# Calculated formation energy and volume per atom of crystals that contain hafnium

Set out below are the formation energy and volume per atom of 11 crystals that contain hafnium. Every value was calculated with GPAW 26.7.0, using r2SCAN.

```
crystal        structure  formation energy (eV/atom)  volume per atom (Å³)
Hf2Al3C2N3          Imm2                       -1.03                10.363
Hf3Al3C5        P6_3/mmc                       -0.76                11.913
ZrHf2CN2           P-3m1                       -1.70                12.072
Hf8C5               R-3m                       -0.91                15.293
HfC          zinc blende                       -0.50                15.941
HfRe2           P6_3/mmc                       -0.45                17.059
Hf3SnC2            P-3m1                        0.10                18.332
HfPtSi      half-Heusler                       -1.10                18.688
HfSi2GeO8           P3m1                       -2.68                20.980
HfZnTl2S4           C2/m                       -1.05                23.103
Cs2HfPCl           P-6m2                       -0.91                40.203
```

The formation energy does not appear to follow the volume per atom in any consistent way here.

Whether each of these crystals can be prepared is not something these calculations can establish, and a number of them exist only in theory.